### Electron affinity, ionisation energy and minimum direct gap for a set of films that contain gallium

The table below lists electron affinity, ionisation energy and minimum direct gap for 7 films that contain gallium. All values were calculated at the HSE06@PBE level with GPAW. The crystal structures had been relaxed with PBEsol before these calculations.

| crystal | crystal structure | film | electron affinity (eV) | ionisation energy (eV) | minimum direct gap (eV) |
|---|---|---|---|---|---|
| GaAlAs2(11-20) | R3m | 16.1 Å | 3.943 | 5.482 | 1.8 |
| GaP(10-10) | wurtzite | 6.6 Å | 3.528 | 5.732 | 2.4 |
| Ga3As2P(100) | Pmn2_1 | 4.0 Å | 3.423 | 5.753 | 2.5 |
| GaInN2(11-20) | – | 8 Å, In at the surface | 4.450 | 6.129 | 1.7 |
| GaN(110) | zinc blende | 6.4 Å | 3.847 | 6.666 | 2.9 |
| Ga2O3(0001) | R-3c | 11.2 Å | 3.658 | 8.213 | 4.6 |
| AlGaO3(10-11) | R-3 | 16.1 Å | 3.838 | 8.414 | 4.6 |

There is a tendency for the minimum direct gap to be larger in crystals whose ionisation energy is higher, with some exceptions. The tendency does not hold for GaInN2(11-20) compared with GaP(10-10). With a higher ionisation energy (6.129 eV, against 5.732 eV for GaP(10-10)), GaInN2(11-20) has a smaller minimum direct gap, 1.7 eV against 2.4 eV.